# Crystals of space group Cmcm: mean nearest-neighbour distance and density

The 9 crystals of space group Cmcm in the table below are compared by their mean nearest-neighbour distance and density, which were computed with SevenNet 0.13.0 at the SevenNet-l3i5 level. It should be said that the mean atomic mass does not come from the calculations but simply from the formula of each crystal.

| crystal | mean nearest-neighbour distance (Å) | mean atomic mass (u) | density (g/cm³) |
|---|---|---|---|
| Ti3Co2Si3 | 2.364 | 43 | 5.283 |
| SrCuBiO3 | 2.222 | 68 | 6.986 |
| YAlSi | 2.759 | 48 | 4.043 |
| YAl2Ni | 2.555 | 50 | 4.676 |
| SrCuBiS3 | 2.566 | 76 | 5.488 |
| LaGdCuO4 | 2.167 | 61 | 7.250 |
| SrCuBiSe3 | 2.696 | 100 | 6.450 |
| Cu | 2.475 | 64 | 8.502 |
| MgCrO4 | 1.732 | 23 | 3.047 |

Crystals with a higher mean atomic mass tend to have a higher density as well, although this is a general tendency and not a strict rule. Not all crystals fit this pattern, as the case of SrCuBiS3 and LaGdCuO4 shows: the mean atomic mass of SrCuBiS3 is higher (76 u against 61 u), while its density is lower (5.488 g/cm³ against 7.250 g/cm³). The reason SrCuBiS3 is less dense than LaGdCuO4, despite its heavier atoms, lies entirely in the space they occupy. The volume per atom of SrCuBiS3 is 23.011 Å³, compared with 13.864 Å³ for LaGdCuO4, and because density equals mean atomic mass divided by volume per atom, this outweighs the difference in mass. If the table is split into the 5 crystals that contain copper and the others, the mean density is 6.935 g/cm³ for the first group and 4.262 g/cm³ for the second.